# Calculated electron affinity, layer spacing and mean nearest-neighbour distance of sheets that contain sulfur

For 16 sheets that contain sulfur, the electron affinity, layer spacing and mean nearest-neighbour distance were determined by calculation. The method was PBE+D3(BJ) and the code was VASP 6.6.1.

```
crystal                    form  electron affinity (eV)  layer spacing (Å)  mean nearest-neighbour distance (Å)
PdPtS4                 2 layers                   5.250              4.705                               2.3831
As2S3                  2 layers                   3.571              4.831                               2.2849
GeS2                   2 layers                   4.338              5.467                               2.2471
SiS2                   4 layers                   3.981              5.470                               2.1532
SnS2                   4 layers                   5.204              5.847                               2.5823
GeSnSe2S2              3 layers                   5.519              5.874                               2.5256
ZrHf2Se3S3             2 layers                   5.163              5.973                               2.5798
MoS2                   2 layers                   4.191              6.025                               2.4003
WMoSe2S2               3 layers                   4.086              6.256                               2.4431
HfTeS       parallel, S over Hf                   5.194              6.471                               2.6612
GaS         parallel, S over Ga                   3.835              7.702                               2.3417
GaInSeS                2 layers                   4.635              8.005                               2.5094
GaIn2Se2S              2 layers                   4.658              8.153                               2.5313
Bi2Te2S                2 layers                   4.515              9.790                               2.9720
MgAl2S4                2 layers                   3.237             12.134                               2.2593
Sb2S2O                 2 layers                   4.316             13.436                               2.4219
```

A larger mean nearest-neighbour distance is, for the most part, accompanied by a larger electron affinity. One exception is Bi2Te2S relative to PdPtS4. The mean nearest-neighbour distance is 2.9720 Å for Bi2Te2S and 2.3831 Å for PdPtS4, but the electron affinity of Bi2Te2S, 4.515 eV, is smaller than the 5.250 eV of PdPtS4. Another deviation concerns WMoSe2S2 and GeS2. Although the mean nearest-neighbour distance of WMoSe2S2 is larger (2.4431 Å versus 2.2471 Å), its electron affinity is smaller (4.086 eV versus 4.338 eV). Values of the electron affinity range from 3.237 eV for MgAl2S4 to 5.519 eV for GeSnSe2S2.